Band gap, electron affinity and ionisation energy of films with (010) faces that contain oxygen: calculated values

We calculated the band gap, electron affinity and ionisation energy of 7 films with (010) faces that contain oxygen with PBE+D3(BJ), running GPAW, and the values are set out in the table below. The calculations started from structures that had already been relaxed with PBEsol.

```
crystal          crystal structure    film  band gap (eV)  electron affinity (eV)  ionisation energy (eV)
NaHO(010)                   P2_1/m   6.7 Å           2.67                   1.478                   4.145
MgSnO2(010)                 P2_1/m   5.3 Å           1.52                   2.925                   4.443
Li3AlGa2O6(010)               C2/m   8.6 Å           2.70                   3.025                   5.722
Sn2PbO3(010)                P2_1/m   7.9 Å           0.98                   3.423                   4.404
Ge2N2O(010)                 Cmc2_1  11.6 Å           1.94                   4.678                   6.615
SiGeO4(010)                   Cmmm  12.3 Å           2.37                   5.389                   7.757
GeSnO4(010)                   Cmmm  13.1 Å           0.88                   6.401                   7.281
```

- The ionisation energy and the electron affinity went largely together: a higher ionisation energy usually came with a larger electron affinity.
- One exception was MgSnO2(010): its ionisation energy was higher than that of Sn2PbO3(010) (4.443 eV against 4.404 eV), yet its electron affinity, 2.925 eV, was smaller than the 3.423 eV of Sn2PbO3(010).
- Among the crystals of the table, GeSnO4(010) had the largest electron affinity, at 6.401 eV, and NaHO(010) the smallest, at 1.478 eV.